### Volume per atom and density in a set of crystals of space group Amm2

Using GPAW with PBE, the volume per atom and density of 11 crystals of space group Amm2 were calculated, and they are listed in the following table. The mean atomic mass was not calculated with the method above. It follows from the chemical formula.

```
crystal     volume per atom (Å³)  mean atomic mass (u)  density (g/cm³)
HfTiPb2O6                  14.00                 73.68              8.7
Ge7Sn                      25.46                 78.39              5.1
GeC7                        7.33                 19.59              4.4
Ni3Ru7                     12.97                 88.36             11.3
Ag2Au2SeS                  23.88                120.12              8.4
Zr3TiN2                    15.18                 58.26              6.4
InAg2                      19.75                110.19              9.3
TiWSi4                     14.21                 57.34              6.7
BaBC7                      13.25                 25.80              3.2
SrTaSi2Sn2                 23.40                 93.69              6.6
Zn3BeTe4                   27.57                 89.44              5.4
```

Among these crystals, the volume per atom is largest for Zn3BeTe4 (27.57 Å³) and smallest for GeC7 (7.33 Å³). As a tendency, the mean atomic mass increases with the volume per atom, so crystals with a larger volume per atom mostly show a higher mean atomic mass.

Compared with InAg2, Ge7Sn has a larger volume per atom (25.46 Å³ against 19.75 Å³) but a lower mean atomic mass (78.39 u against 110.19 u), which runs against the trend. The tendency also fails for Zr3TiN2 and Ni3Ru7. Although Zr3TiN2 has the larger volume per atom, 15.18 Å³ against 12.97 Å³ for Ni3Ru7, its mean atomic mass of 58.26 u is lower than that of Ni3Ru7, which is 88.36 u. Compared with measurements, PBE usually gives slightly larger volumes and therefore slightly lower densities.